Each of the 7 crystals with the hcp structure below was calculated with PET-MAD-S 1.6 in UPET 0.3.1, and the table gives the resulting Young's modulus, elastic constant C44 and lattice parameter c.

```
crystal	Young's modulus (GPa)	C44 (GPa)	c (Å)
Fe	398.01	135.50	3.8513
Ru	385.09	131.42	4.2703
Cu	130.79	38.26	4.1420
Pd	107.22	34.93	4.5759
Ag	81.89	24.42	4.7889
Al	80.92	17.24	4.6614
Pb	15.90	2.61	5.8824
```

The order by elastic constant C44 and the order by Young's modulus are identical for every crystal in the table. The highest Young's modulus in the set belongs to Fe at 398.01 GPa, the lowest to Pb at 15.90 GPa.